Mean nearest-neighbour distance, density and band gap of crystals of three elements

What follows are the calculated mean nearest-neighbour distance, density and band gap of 11 crystals of three elements. The method was rVV10, and the program was the unnamed code. The calculations did not produce the mean atomic mass. It follows from the formula of each crystal.

| crystal | structure | mean nearest-neighbour distance (Å) | density (g/cm³) | band gap (eV) | mean atomic mass (u) |
|---|---|---|---|---|---|
| WSeS | P-6m2 | 2.51 | 8.188 | 0.707 | 98.3 |
| Ag2TeO3 | Pma2 | 2.07 | 6.705 | 1.506 | 65.2 |
| BiTeI | P3m1 | 3.17 | 6.558 | 1.007 | 154.5 |
| V2Ge2Te5 | P3m1 | 2.81 | 5.922 | 0.000 | 98.3 |
| As2Te2Se | R-3m | 2.87 | 5.761 | 0.246 | 96.8 |
| Ga2TeSe2 | R3m | 2.69 | 5.694 | 0.000 | 85.0 |
| WMo3S8 | Imm2 | 2.44 | 5.430 | 0.842 | 60.7 |
| TiSnSe4 | P2/m | 2.64 | 5.319 | 0.000 | 80.4 |
| AlBSb2 | P-6m2 | 2.43 | 3.902 | 0.000 | 70.3 |
| MnZnCl4 | C2/m | 2.51 | 3.267 | 1.612 | 43.7 |
| SrSiP2 | P3m1 | 2.39 | 2.709 | 0.000 | 44.4 |

- There is a clear tendency here. The mean atomic mass is usually higher when the density is higher.
- Ag2TeO3 and As2Te2Se break the pattern. The density of Ag2TeO3, 6.705 g/cm³, is higher than the 5.761 g/cm³ of As2Te2Se. Even so, its mean atomic mass is lower: 65.2 u against 96.8 u.
- Heavier atoms alone do not make a crystal dense. In As2Te2Se, each atom claims 27.901 Å³, against 16.152 Å³ in Ag2TeO3. That extra space leaves As2Te2Se with the lower density. Density is mean atomic mass over volume per atom, and here the volume wins.
- One more pair runs against the pattern, WMo3S8 and AlBSb2. Of the two, WMo3S8 has the higher density, 5.430 g/cm³ against 3.902 g/cm³. Its mean atomic mass is still lower, at 60.7 u compared with 70.3 u for AlBSb2.
- AlBSb2 is built from heavier atoms than WMo3S8. Even so, its density is lower. Each atom in AlBSb2 has 29.929 Å³ of room, while in WMo3S8 it has only 18.556 Å³. Because density is mass per volume, the looser packing decides the outcome.
- At the top of the density scale sits WSeS, with 8.188 g/cm³. At the bottom sits SrSiP2, with 2.709 g/cm³.